This table lists the elastic constant C33 and lattice parameter a of 10 crystals of space group P31m, as calculated with PBEsol in VASP.

| crystal | C33 (GPa) | a (Å) |
|---|---|---|
| CdHg5Te6 | 72.36 | 7.96 |
| Sc3Al2InN6 | 147.93 | 5.90 |
| Si5PbC6 | 490.96 | 5.50 |
| MgZn5O6 | 206.63 | 5.62 |
| Hg6TeS5 | 88.99 | 7.34 |
| Cd6TeS5 | 90.70 | 7.28 |
| Zn6TeS5 | 139.81 | 6.69 |
| Al2Ga3InN6 | 349.42 | 5.57 |
| Sc5AlN6 | 285.29 | 6.28 |
| Ga5InAs6 | 145.76 | 7.00 |

With 490.96 GPa, Si5PbC6 has the highest elastic constant C33 listed, while CdHg5Te6 has the lowest at 72.36 GPa. Elastic constant C33 and lattice parameter a tend to move in opposite directions here: a larger lattice parameter a mostly comes with a lower elastic constant C33. Sc5AlN6 and Sc3Al2InN6 go against this tendency. The lattice parameter a of Sc5AlN6 is larger (6.28 Å against 5.90 Å), but its elastic constant C33 is higher (285.29 GPa against 147.93 GPa). The series Zn6TeS5 139.81 GPa, Cd6TeS5 90.70 GPa, Hg6TeS5 88.99 GPa changes one element down a group, and each step lowers the elastic constant C33. Of the crystals in the table, 4 contain tellurium. Their mean elastic constant C33 is 97.97 GPa, while the remaining ones average 271.00 GPa.